Computed distance to the site's neighbours and change in volume per atom for point defects in crystals that contain selenium

You'll find 12 point defects in crystals that contain selenium listed below together with their distance to the site's neighbours and change in volume per atom, each calculated with LDA using CP2K 2026.2.

| crystal | crystal structure | defect | mean distance to neighbours (Å) | change in volume (%) |
|---|---|---|---|---|
| K4TeSe | R-3m | 14.3% I | 3.56 | 2.99 |
| CdHgTeSe | P3m1 | 25% Cl | 2.82 | 2.02 |
| Mo4Te5Se3 | P3m1 | In-doped, cell of 36 atoms | 2.85 | 1.90 |
| GaIn3Se4 | Pm | 16.7% Sn | 2.69 | 0.34 |
| Zn2SeS | I-42m | 25% P | 2.29 | 0.15 |
| Sn3TeSe2 | P-3m1 | Bi-doped, cell of 24 atoms | 3.06 | -0.26 |
| Mo2Te2SeS | P3m1 | 25% Sb | 2.82 | -1.06 |
| ZrSe2 | CdI2 type | 11.1% Ga | 2.61 | -1.14 |
| SnSe | I4/mmm | 12.5% Al, +0.75% biaxial strain in the (001) plane | 2.90 | -1.28 |
| BiSb3Se6 | R3m | 4.17% P | 2.72 | -1.33 |
| Sb4Te5Se | C2/m | 25% Si | 2.82 | -4.91 |
| Sn4Te3Se | C2/m | 25% Al | 2.85 | -6.11 |

The change in volume per atom ranges from -6.11 % for Sn4Te3Se with 25% Al up to 2.99 % for K4TeSe with 14.3% I. As far as this table goes, knowing the change in volume per atom of a crystal tells you little about its distance to the site's neighbours. Averaged over the 3 crystals that contain tin, the change in volume per atom is -2.55 %. For the others it is -0.12 %.